**A table of formation energies for crystals that contain nitrogen**

In this section we turn to 11 crystals that contain nitrogen, whose formation energies were calculated with PBEsol using Quantum ESPRESSO and are set out in the table below. The column of mean atomic masses is derived from the formulae and does not depend on the calculations.

| crystal | mean atomic mass (u) | formation energy (eV/atom) |
|---|---|---|
| B2PN (P3m1) | 16.7 | −0.34 |
| Ga5InN6 (P31m) | 45.6 | −0.50 |
| GaN (zinc blende) | 41.9 | −0.60 |
| CrH12IN4Cl2 (C2/m) | 15.9 | −0.66 |
| Al4GaIn3N8 (Cm) | 39.6 | −0.75 |
| MgZn3Si4N8 (P1) | 27.8 | −1.02 |
| YSc2Ga3N6 (P3m1) | 39.3 | −1.03 |
| HfMoN2 (P3m1) | 75.6 | −1.04 |
| Ti2WN3 (I4/mmm) | 53.6 | −1.33 |
| Y3InN4 (Pm-3m) | 54.7 | −1.35 |
| HfNb3N4 (Imm2) | 64.2 | −1.41 |

Among these crystals the formation energy is highest for B2PN, at −0.34 eV/atom, and lowest for HfNb3N4, at −1.41 eV/atom. The mean atomic mass and the formation energy tend to run in opposite directions: where the mean atomic mass is higher, the formation energy is mostly lower. A departure from this tendency is seen for Ga5InN6 and MgZn3Si4N8. Of the two, Ga5InN6 has the higher mean atomic mass, 45.6 u compared with 27.8 u, whereas its formation energy, −0.50 eV/atom, is higher than the −1.02 eV/atom of MgZn3Si4N8. GaN and YSc2Ga3N6 form another such case. The mean atomic mass of GaN (41.9 u) is higher than that of YSc2Ga3N6 (39.3 u), and still the formation energy of GaN is higher, at −0.60 eV/atom compared with −1.03 eV/atom.